**On the volume per atom, band gap and formation energy of crystals that contain oxygen**

The table below lists the volume per atom, band gap and formation energy of 19 crystals that contain oxygen. All values were calculated with optB88-vdW in SIESTA 5.4.2.

| crystal | structure | volume per atom (Å³) | band gap (eV) | formation energy (eV/atom) |
|---|---|---|---|---|
| InAuO | Pma2 | 20.651 | 0.0 | -0.384 |
| ZnGeSnO4 | Imma | 13.430 | 0.5 | -1.525 |
| Li8S3O | Pm-3m | 13.887 | 3.2 | -1.597 |
| SnSiO4 | P-3m1 | 22.921 | 1.0 | -1.702 |
| TcWO6 | P4/mmm | 13.747 | 0.0 | -1.990 |
| ZnSiO3 | R-3 | 9.293 | 3.8 | -2.379 |
| TaPbO3 | cubic perovskite | 13.552 | 0.0 | -2.457 |
| Na2WO4 | spinel | 13.730 | 4.9 | -2.470 |
| ZrNbSn2O6 | Pmm2 | 14.411 | 0.0 | -2.483 |
| ZrNbPb2O6 | Pmm2 | 14.249 | 0.0 | -2.546 |
| TaVCdO6 | Cm | 12.715 | 2.0 | -2.705 |
| Ba2TaIrO6 | P4/mmm | 13.791 | 0.0 | -2.755 |
| ZrGeO4 | I4_1/a | 10.796 | 3.5 | -2.789 |
| Na2TaNbO6 | C2 | 13.691 | 3.7 | -2.820 |
| Hf3GeO8 | Cm | 13.921 | 2.6 | -3.171 |
| CaO | rock salt | 13.972 | 3.7 | -3.454 |
| ZrHf2TiO8 | P-1 | 12.252 | 2.4 | -3.719 |
| BaSrHf2O6 | P4/mmm | 14.441 | 3.6 | -3.797 |
| HfO2 | C2/m | 14.700 | 4.8 | -3.867 |

In these data, the band gap and the volume per atom appear unrelated. Of the crystals in the table, 3 contain tin. Their volume per atom averages 16.921 Å³, against 13.712 Å³ for the others. Of all crystals in the table, SnSiO4 has the largest volume per atom, at 22.921 Å³. The smallest volume per atom belongs to ZnSiO3, at 9.293 Å³.